Calculated lattice parameter a and density across crystals of space group I-4 that contain arsenic

Here are 7 crystals of space group I-4 that contain arsenic with their lattice parameter a and density. None of these numbers were measured. They come from WC calculations run in SIESTA 5.4.2.

| crystal | a (Å) | density (g/cm³) |
|---|---|---|
| MgHgPb2As4 | 6.2086 | 6.48 |
| Cd2GePbAs4 | 6.0830 | 6.02 |
| MgHgSn2As4 | 6.1440 | 5.55 |
| Cd2GeSnAs4 | 6.0579 | 5.51 |
| Cd2SiGeAs4 | 5.9500 | 5.23 |
| Zn2SiSnAs4 | 5.7478 | 5.09 |
| MgCdSi2As4 | 5.9376 | 4.26 |

Sort the crystals by density, and the lattice parameter a mostly climbs along with it. Cd2GePbAs4 and MgHgSn2As4 go against the trend. The density is 6.02 g/cm³ for Cd2GePbAs4 and 5.55 g/cm³ for MgHgSn2As4. But the lattice parameter a is 6.0830 Å for Cd2GePbAs4 and 6.1440 Å for MgHgSn2As4, so it is smaller for Cd2GePbAs4. On average, the lattice parameter a is 5.8785 Å for the 3 crystals that contain silicon, and 6.1234 Å for the others. The lattice parameter a ranges from 5.7478 Å for Zn2SiSnAs4 up to 6.2086 Å for MgHgPb2As4.